**Point defects in crystals that contain germanium: density of states near the Fermi level, distance to the site's neighbours and change in volume per atom**

Here are 16 point defects in crystals that contain germanium. We calculated their density of states near the Fermi level, distance to the site's neighbours and change in volume per atom with PBE, using Quantum ESPRESSO 7.5.

\begin{tabular}{lrrrrr}
\hline
crystal & crystal structure & defect & DOS within 0.4 eV of the Fermi level (states/eV per atom) & mean distance to neighbours (Å) & change in volume (\%) \\
\hline
WSiGe & Cm & 16.7\% Bi & 0.272 & 2.83 & 4.723 \\
Ti4Si7Ge & C2 & 7.14\% Al & 0.406 & 2.86 & 1.058 \\
Ti2Si3Ge & C2 & 5.56\% As & 0.348 & 2.75 & 0.571 \\
NbSi5Ge3C3 & P3m1 & 8.33\% N & 0.308 & 2.11 & 0.961 \\
GePb2C & R3m & B-doped, cell of 28 atoms & 0.281 & 2.44 & -0.288 \\
NiPtGe & I-4m2 & 20\% Zn & 0.380 & 2.65 & 2.285 \\
Pd4Si3Ge & R3 & Sn-doped, cell of 32 atoms & 0.376 & 2.92 & 1.492 \\
Cr3Ge & Pm-3n & 16.7\% V & 0.707 & 2.68 & 1.669 \\
Ge4Sn & I-4m2 & 6.25\% Sb & 0.170 & 2.78 & 3.511 \\
Si4Ge3C & P-43m & 25\% Al & 0.279 & 2.06 & 1.556 \\
Pt2SiGe & P2\_1/m & 25\% As & 0.324 & 2.75 & 1.176 \\
W5Si8Ge2 & C2/m & 20\% Ta & 0.224 & 2.67 & 1.478 \\
Si2GeC & P3m1 & 11.1\% N & 0.213 & 2.08 & 0.476 \\
Mo3Ge & Pm-3n & 12.5\% Ga & 0.517 & 2.78 & 0.004 \\
Li2AuGe & F-43m & Ag-doped, cell of 32 atoms & 0.252 & 2.72 & 0.311 \\
Ni2Ge & P6\_3/mmc & 16.7\% Cd & 0.612 & 2.64 & 2.787 \\
\hline
\end{tabular}

Compare the density of states near the Fermi level with the distance to the site's neighbours. There's no clear pattern in this table. Average the distance to the site's neighbours over the 4 crystals that contain carbon. You get 2.17 Å. Over the rest, 2.75 Å.